### Calculated elastic constant C11, Young's modulus, effective electron mass and formation energy for crystals of space group F-43m

The table below lists elastic constant C11, Young's modulus, effective electron mass and formation energy for 11 crystals of space group F-43m, calculated with PBEsol in VASP 6.6.1.

| crystal | C11 (GPa) | Young's modulus (GPa) | electron mass (mₑ) | formation energy (eV/atom) |
|---|---|---|---|---|
| HfSi5N8 | 403.16 | 368.72 | 0.5 | -1.12 |
| GeSn5N8 | 284.23 | 269.32 | 0.1 | 0.05 |
| Mg4TiSnO8 | 230.08 | 195.88 | 0.3 | -2.67 |
| MgSc4ZnO8 | 233.23 | 195.01 | 0.6 | -3.19 |
| Mg4HfSiO8 | 240.67 | 188.05 | 0.4 | -2.96 |
| Mg4SiPbO8 | 216.58 | 176.21 | 0.2 | -2.40 |
| MgSc4CdO8 | 213.06 | 170.16 | 0.4 | -3.14 |
| Li2CuSb | 82.34 | 95.21 | 0.5 | -0.44 |
| ZnTeO4 | 68.70 | 20.66 | 0.3 | -0.91 |
| CsRbMnH6 | 22.08 | 15.84 | 2.9 | -0.11 |
| CsRbPtI6 | 17.05 | 15.35 | 0.3 | -1.02 |

HfSi5N8 has the highest elastic constant C11, 403.16 GPa, and CsRbPtI6 the lowest, 17.05 GPa. The table shows a tendency for elastic constant C11 to be higher where Young's modulus is higher. Mg4TiSnO8 and Mg4HfSiO8 do not fit this pattern. Young's modulus is higher for Mg4TiSnO8 (195.88 GPa against 188.05 GPa), while its elastic constant C11 is lower (230.08 GPa against 240.67 GPa). The 3 crystals that contain silicon have a mean elastic constant C11 of 286.80 GPa. The others average 143.85 GPa.